Computed Debye temperature and shear modulus for crystals that contain vanadium

Listed here are the Debye temperature and shear modulus of 13 crystals that contain vanadium. Each value was computed with PET-OMat-S in UPET 0.3.1.

| crystal | structure | elastic Debye temperature (K) | shear modulus (GPa) |
|---|---|---|---|
| Nb3V3Mn2 | R3m | 330.7 | 44 |
| TaVAsP | Imm2 | 424.9 | 92 |
| VGaO4 | C2/m | 504.2 | 51 |
| VCo4Ge | Pmc2_1 | 440.4 | 77 |
| ZrVN2 | Pmm2 | 738.9 | 162 |
| Hf3VO8 | Pmmm | 514.4 | 108 |
| HfTiVN3 | I4mm | 605.1 | 136 |
| VBi2AsO8 | I-4 | 347.6 | 42 |
| V2MoSnO8 | Immm | 630.6 | 99 |
| Ti2TaVSi4 | Pmm2 | 347.5 | 40 |
| K2Li8NbVO10 | P1 | 558.1 | 42 |
| VW3N4 | P3m1 | 325.2 | 56 |
| Ti2VSi | P4/mmm | 393.0 | 41 |

The Debye temperature and the shear modulus tend to go together. A higher Debye temperature usually comes with a higher shear modulus. Compare K2Li8NbVO10 and TaVAsP. The Debye temperature is higher for K2Li8NbVO10 (558.1 K) than for TaVAsP (424.9 K). The shear modulus is lower for K2Li8NbVO10 (42 GPa) than for TaVAsP (92 GPa).